## Record of distance to the site's neighbours and change in volume per atom for point defects in crystals that contain gold

This entry records the distance to the site's neighbours and change in volume per atom of 10 point defects in crystals that contain gold. The values came from SevenNet-l3i5 calculations run in SevenNet 0.13.0.

| crystal | crystal structure | defect | mean distance to neighbours (Å) | change in volume (%) |
|---|---|---|---|---|
| Ca2AuAs | Immm | 25% Na, −3% biaxial strain in the (110) plane | 3.28 | -2.206 |
| AgAuPt2 | P2/m | 25% Ga | 2.82 | -1.320 |
| LaAuO2 | R-3m | 14.3% Ni | 1.78 | -1.138 |
| CuAu2 | P-3m1 | Ni-doped, cell of 27 atoms | 2.76 | -0.104 |
| TiAu4 | I4/m | 16.7% V | 2.90 | -0.088 |
| Ni2AuSn | P4/mmm | In-doped, cell of 32 atoms | 2.80 | -0.075 |
| GaAuO2 | P6_3/mmc | 25% Zn | 2.07 | 0.467 |
| Ti3Au | Pm-3n | Ta-doped, cell of 32 atoms | 2.98 | 0.517 |
| InAu5Sn6 | C2/m | 16.7% Pb | 2.99 | 1.817 |
| V2AuPdS4 | P-3m1 | Sn-doped, cell of 32 atoms | 2.54 | 5.231 |

Across these crystals, the change in volume per atom showed no clear dependence on the distance to the site's neighbours. At the top of the range for distance to the site's neighbours stood Ca2AuAs with 25% Na with 3.28 Å, and at the bottom stood LaAuO2 with 14.3% Ni with 1.78 Å.